### Crystals that contain sodium compared by effective electron mass and mean nearest-neighbour distance

Each row is one of 16 crystals that contain sodium. The columns give effective electron mass and mean nearest-neighbour distance. Every value was calculated with LDA, using CP2K.

| crystal | electron mass (mₑ) | mean nearest-neighbour distance (Å) |
|---|---|---|
| NaSbO3 (R-3) | 0.38 | 2.0537 |
| Na2CdCl2F2 (P4/mmm) | 0.44 | 2.4284 |
| NaY2FeO6 (R-3) | 1.36 | 1.9314 |
| Na2GeO3 (Cmc2_1) | 0.41 | 1.8963 |
| Na4SeS (P4/mmm) | 0.24 | 2.8068 |
| KNa2CuO2 (I4mm) | 0.72 | 2.0675 |
| NaAgCl2 (P-3m1) | 0.37 | 2.7151 |
| Na3I2Br (P4/mmm) | 0.25 | 3.3088 |
| KNaZrN2 (P-4m2) | 0.57 | 2.3018 |
| Na2TiMoO6 (R3) | 0.83 | 1.9361 |
| Na2CaSe2 (Ibam) | 0.26 | 2.7769 |
| Na2MnF4 (I4/mmm) | 0.56 | 2.0476 |
| Na2MgSe2 (Ibam) | 0.19 | 2.6573 |
| Na2Se (antifluorite) | 0.22 | 2.8872 |
| K3Na5S4 (P-43m) | 0.30 | 2.8827 |
| NaNO3 (R-3c) | 2.51 | 1.4673 |

No crystal here exceeds Na3I2Br in mean nearest-neighbour distance, at 3.3088 Å. None falls below NaNO3, at 1.4673 Å. Sorting by effective electron mass roughly reverses the order by mean nearest-neighbour distance. The crystals with a larger effective electron mass mostly show a smaller mean nearest-neighbour distance. KNa2CuO2 and Na2GeO3 form an exception. KNa2CuO2 has a larger effective electron mass (0.72 mₑ against 0.41 mₑ). Its mean nearest-neighbour distance is larger all the same (2.0675 Å against 1.8963 Å). K3Na5S4 and Na2MgSe2 form another exception. K3Na5S4 has the larger effective electron mass, at 0.30 mₑ against 0.19 mₑ. Yet its mean nearest-neighbour distance is larger, at 2.8827 Å against 2.6573 Å.